# Density, formation energy and net spin moment per atom, calculated for crystals of 5 elements

The table lists the density, formation energy and net spin moment per atom of 9 crystals of 5 elements, calculated with PBEsol in VASP 6.6.1.

| crystal | structure | density (g/cm³) | formation energy (eV/atom) | net moment per atom (μB) |
|---|---|---|---|---|
| SrCaZrMnO6 | Pmmm | 5.0 | −2.8215 | 0.30 |
| MnAlCdAgO4 | I-4 | 5.7 | −1.5279 | 0.62 |
| HfTiNbMoO8 | P2 | 5.9 | −2.7765 | 0.22 |
| SrFePbBiO6 | F-43m | 8.1 | −1.5188 | 0.29 |
| SrEuAgAuAs2 | P3m1 | 8.3 | −0.8754 | 1.16 |
| Al8CoNiPt2Ru4 | I4/mmm | 9.0 | −0.7838 | 0.03 |
| MnFe2CoNi2Pd2 | Pmmm | 9.6 | 0.0191 | 1.53 |
| CoPd4PtSi2Ge | Pm | 10.8 | −0.5474 | 0.09 |
| Mn2FeCoNi2Pt2 | P4mm | 12.2 | −0.0430 | 1.68 |

The formation energy of MnFe2CoNi2Pd2 is the highest in the table, at 0.0191 eV/atom, and that of SrCaZrMnO6 the lowest, at −2.8215 eV/atom. On the whole, the formation energy rises with the density. Compare HfTiNbMoO8 with MnAlCdAgO4: the density is 5.9 g/cm³ against 5.7 g/cm³, so higher for HfTiNbMoO8, while the formation energy of HfTiNbMoO8 is lower, −2.7765 eV/atom against −1.5279 eV/atom. The 4 crystals that contain oxygen have a mean formation energy of −2.1612 eV/atom, against −0.4461 eV/atom for the others.